Substitution energy and density of states near the Fermi level of iron-doped crystals: calculated values

Below are calculated values of substitution energy and density of states near the Fermi level for 13 iron-doped crystals. All calculations used PBE in GPAW.

\begin{tabular}{lrrrr}
\hline
crystal & crystal structure & defect & substitution energy (eV) & DOS within 0.4 eV of the Fermi level (states/eV per atom) \\
\hline
Zr2Ni & I4/mcm & Fe-doped, cell of 24 atoms & 0.64 & 1.21 \\
NiMoSi & half-Heusler & Fe-doped, cell of 24 atoms & -0.89 & 1.14 \\
Ti3V2Ge3 & P6\_3/mcm & Fe-doped, cell of 32 atoms & 0.72 & 0.78 \\
NiPd2RuGe2 & P-4m2 & Fe-doped, cell of 24 atoms & -0.18 & 0.67 \\
Al6Co5Ru & P4/mmm & Fe-doped, cell of 24 atoms & 0.49 & 0.46 \\
Cu2Sb & P4/nmm & Fe-doped, cell of 24 atoms & 0.29 & 0.38 \\
MnTe & NiAs type & Fe-doped, −3\% biaxial strain in the (0001) plane, cell of 36 atoms & 0.66 & 0.37 \\
YGa5Co & P4/mmm & Fe-doped, cell of 28 atoms & 0.36 & 0.36 \\
Co3NiSi8 & Pmmm & Fe-doped, cell of 24 atoms & 0.57 & 0.33 \\
MnB2 & P6/mmm & Fe-doped, cell of 24 atoms & 0.69 & 0.30 \\
CoNiSi4 & P4/mmm & Fe-doped, cell of 24 atoms & 0.30 & 0.28 \\
MgB2 & P6/mmm & Fe-doped, cell of 24 atoms & 0.24 & 0.27 \\
CaAl2Si2 & P-3m1 & Fe-doped, cell of 30 atoms & 0.79 & 0.26 \\
\hline
\end{tabular}

The extremes of substitution energy are 0.79 eV for Fe-doped CaAl2Si2 and -0.89 eV for Fe-doped NiMoSi. No clear relation between the density of states near the Fermi level and the substitution energy is apparent in these data.

The energies given are for neutral defects. Atoms added or removed are exchanged with the pure elements.